The table lists 7 films with (10-10) faces. For each, it gives the electron affinity and band gap. The values were calculated with LDA in Quantum ESPRESSO 7.5.

```
crystal           crystal structure              film  electron affinity (eV)  band gap (eV)
AlInS3(10-10)              P6_3/mmc             6.8 Å                     5.1           0.93
RbFeMo2O8(10-10)              P-3m1             9.7 Å                     4.7           0.51
AlP(10-10)                 wurtzite             6.6 Å                     4.2           1.71
InSb(10-10)                wurtzite             3.9 Å                     3.9           1.10
SiGe3(10-10)                 P6_3mc  13.6 Å, H-capped                     3.9           0.56
SiC(10-10)                 wurtzite   8.0 Å, H-capped                     2.3           2.82
Cs2ZrF6(10-10)                P-3m1            10.7 Å                     0.8           6.82
```

A larger electron affinity generally went with a smaller band gap. This was a tendency, not a strict rule. The tendency failed for AlP(10-10) and SiGe3(10-10). AlP(10-10) had a larger electron affinity (4.2 eV against 3.9 eV). But its band gap of 1.71 eV was larger than the 0.56 eV of SiGe3(10-10). The electron affinity ranged from 0.8 eV for Cs2ZrF6(10-10) to 5.1 eV for AlInS3(10-10).